# Calculated mean nearest-neighbour distance and surface energy for films that contain zirconium

Calculations with SevenNet-0+D3(BJ) in SevenNet 0.13.0 give the mean nearest-neighbour distance and surface energy of 8 films that contain zirconium. The table collects the results.

\begin{tabular}{lrrrr}
\hline
crystal & crystal structure & film & mean nearest-neighbour distance (Å) & surface energy (J/m²) \\
\hline
ZrNF(110) & half-Heusler & 5.5 Å & 2.184 & 1.296 \\
MgZr2O5(001) & Cmcm & 15.6 Å & 2.007 & 1.673 \\
ZrHfO4(010) & P2\_1/c & 7.3 Å & 2.021 & 1.500 \\
ZrSO(001) & P2\_13 & 11.3 Å & 2.207 & 1.664 \\
ZrO2(101) & P4\_2/nmc & 8.8 Å & 2.095 & 1.286 \\
Sr2ZrTiO6(100) & I4/m & 8.4 Å & 2.057 & 1.309 \\
ZrTiO4(001) & P2/c & 5.1 Å & 1.926 & 1.146 \\
ZrGeO4(010) & Cmmm & 10.1 Å & 1.950 & 1.383 \\
\hline
\end{tabular}

For these crystals, the mean nearest-neighbour distance and the surface energy appear to be unrelated.